Crystals of space group R-3c: volume per atom, net spin moment per atom and density

Below you'll find volume per atom, net spin moment per atom and density of 10 crystals of space group R-3c, as calculated with r2SCAN in the unnamed plane-wave code.

```
crystal   volume per atom (Å³)  net moment per atom (μB)  density (g/cm³)
CoCO3                    9.252                     0.000              4.3
NiCO3                    8.917                     0.000              4.4
MnCO3                   10.197                     0.000              3.7
ScTiO3                  10.781                     0.200              4.3
CrBO3                    8.652                     0.600              4.3
GdAl7Au3                17.939                     0.641              7.9
ScMnO3                  10.463                     0.800              4.7
LaMnO3                  11.969                     0.800              6.7
FeBO3                    9.041                     1.000              4.2
Gd2O3                   15.302                     2.800              7.9
```

If you take the 3 crystals that contain carbon, their density averages 4.1 g/cm³, while the rest come to 5.7 g/cm³. In general, a larger volume per atom comes with a higher density in this table.

Not every crystal follows the trend. For MnCO3 the volume per atom is 10.197 Å³, larger than the 8.917 Å³ of NiCO3, and still its density (3.7 g/cm³) is lower than that of NiCO3 (4.4 g/cm³). There is also a mismatch between FeBO3 and CrBO3. With 9.041 Å³, FeBO3 has a larger volume per atom than CrBO3 at 8.652 Å³, and still the density of FeBO3, 4.2 g/cm³, is lower than the 4.3 g/cm³ found for CrBO3. Recall that density is just mean atomic mass over volume per atom. In u and Å³, the factor 1.6605 turns this into g/cm³.